Substitution energy and gap between filled and empty levels for a set of arsenic-doped crystals that contain nitrogen

For 14 arsenic-doped crystals that contain nitrogen, the substitution energy and gap between filled and empty levels were calculated with PBEsol, using VASP 6.6.1, and the results are collected in the following table.

```
crystal     crystal structure                                                                 defect  substitution energy (eV)  gap between filled and empty levels (eV)
Li5GaTeN2              P4/mmm                                             As-doped, cell of 36 atoms                     1.110                                     0.000
Zr2SN2                   C2/m  As-doped, +2.4% biaxial strain in the (11-20) plane, cell of 35 atoms                     2.746                                     0.000
NiCN2                    Cmcm                                             As-doped, cell of 32 atoms                     2.696                                     0.000
Hf2SN2               P6_3/mmc                                             As-doped, cell of 30 atoms                     2.830                                     0.000
Al2GaIn3N6                 Cm                                             As-doped, cell of 48 atoms                     3.377                                     0.045
AgBC4N4                 P-43m                                             As-doped, cell of 40 atoms                     2.711                                     0.257
Ga2InN3                    R3                                             As-doped, cell of 24 atoms                     1.471                                     0.570
HfPN3                    Amm2                                             As-doped, cell of 30 atoms                     2.489                                     0.682
YGa4InN6                 P3m1                                             As-doped, cell of 36 atoms                     1.024                                     0.758
TaNO                   P2_1/c                                             As-doped, cell of 48 atoms                     5.890                                     0.928
AlGa5N6                    R3                                             As-doped, cell of 48 atoms                     3.370                                     1.731
ZnN2O6                   Pa-3                                             As-doped, cell of 36 atoms                    -1.144                                     2.457
ZnCN2                   I-42d                                             As-doped, cell of 32 atoms                     2.475                                     2.642
SiN2                     Pa-3                                             As-doped, cell of 24 atoms                     5.727                                     3.147
```

The gap between filled and empty levels and the substitution energy show no discernible correlation here.

All defects are taken to be neutral. Their energies are given for atoms exchanged with the pure elements.